### Overview of crystals of space group Pm with calculated density and minimum direct gap

This table gives calculated values, not measured ones: the density and minimum direct gap of 16 crystals of space group Pm, obtained with vdW-DF-C09 in SIESTA.

| crystal | density (g/cm³) | minimum direct gap (eV) |
|---|---|---|
| MoTeSe | 7.3 | 0.8 |
| Zn2CdSnO4 | 6.6 | 1.8 |
| TaSbO5 | 6.4 | 1.4 |
| ScSb3Te5Se | 6.1 | 0.5 |
| TaNbO5 | 6.1 | 2.3 |
| Sn4Se3S | 6.0 | 0.6 |
| HfGe5N8 | 5.8 | 1.4 |
| BaSrTi2O6 | 5.6 | 2.2 |
| TaNb2SbO10 | 5.5 | 1.6 |
| MgZn2CdO4 | 5.1 | 0.9 |
| TaNb2VO10 | 5.1 | 1.7 |
| TaNb2PO10 | 5.1 | 1.4 |
| SiGe5N8 | 4.9 | 2.2 |
| ScNbP2I2 | 4.7 | 0.8 |
| ScNbP2Br2 | 4.4 | 0.8 |
| Ta3VS10 | 4.2 | 0.7 |

The density does not follow the minimum direct gap in any clear way here.